**Table of minimum direct gap, effective hole mass and effective electron mass for crystals of three elements**

The following minimum direct gap, effective hole mass and effective electron mass of 10 crystals of three elements were calculated with GPAW 26.7.0 at the WC level. Before these calculations, all structures had been relaxed with PBEsol.

| crystal | structure | minimum direct gap (eV) | hole mass (mₑ) | electron mass (mₑ) |
|---|---|---|---|---|
| GaInN2 | P3m1 | 0.309 | 0.1 | 0.05 |
| HfWO5 | Pmc2_1 | 0.738 | 2.5 | 1.64 |
| Cd3Cu2P10 | R3m | 1.041 | 0.3 | 0.22 |
| Ge3SnSe8 | P-4 | 1.319 | 0.4 | 0.34 |
| TiSeS | I2_12_12_1 | 1.404 | 0.8 | 1.31 |
| Al2GaP3 | P3m1 | 2.047 | 0.3 | 0.33 |
| CsInO2 | P6_3/mmc | 2.119 | 0.8 | 0.28 |
| MgTa2O6 | P4_2/mnm | 2.937 | 2.0 | 1.66 |
| GaBiO3 | R3c | 3.214 | 1.5 | 0.60 |
| SiGeO4 | P6_3 | 4.490 | 2.1 | 0.56 |

The effective hole mass tends to follow the effective electron mass: a larger effective electron mass usually comes with a larger effective hole mass. TiSeS and SiGeO4 go against this tendency: TiSeS has the larger effective electron mass (1.31 mₑ against 0.56 mₑ), yet its effective hole mass is smaller (0.8 mₑ against 2.1 mₑ). MgTa2O6 has the largest effective electron mass in the table (1.66 mₑ), and GaInN2 has the smallest effective electron mass (0.05 mₑ). Averaged over the 3 crystals that contain gallium, the effective electron mass is 0.33 mₑ, compared with 0.86 mₑ for the rest.